**Formation energy and net spin moment per atom for a set of crystals that contain scandium**

The values of formation energy and net spin moment per atom below were calculated, not measured. They cover 7 crystals that contain scandium and were obtained with PBE in VASP. The mean atomic mass column is derived from the formula alone.

```
crystal,mean atomic mass (u),formation energy (eV/atom),net moment per atom (μB)
Sc2RuBiO6 (R3),50,-2.15,0.1
ScRu2BiO6 (R3),55,-1.47,0.2
LuSc2CoSi3 (C2/m),58,-0.82,0.0
Sc2CoGe2 (C2/m),59,-0.75,0.0
Sc3HfV6Si6 (Amm2),49,-0.62,0.0
Sc6Ni16Ge7 (Fm-3m),59,-0.60,0.0
ScCo6Ge6 (P6/mmm),64,-0.35,0.0
```

For the formation energy, Sc2RuBiO6 marks the low end of the table and ScCo6Ge6 the high end. Where the net spin moment per atom is larger, the formation energy is usually lower. One exception involves ScRu2BiO6 and Sc2RuBiO6. Of the two, ScRu2BiO6 has the larger net spin moment per atom, 0.2 μB to 0.1 μB. Its formation energy, at -1.47 eV/atom, is higher than the -2.15 eV/atom of Sc2RuBiO6. The 3 crystals that contain germanium have a mean formation energy of -0.57 eV/atom. The others average -1.26 eV/atom. Whether all of these crystals can be made is not shown by the calculations. Some exist only on paper.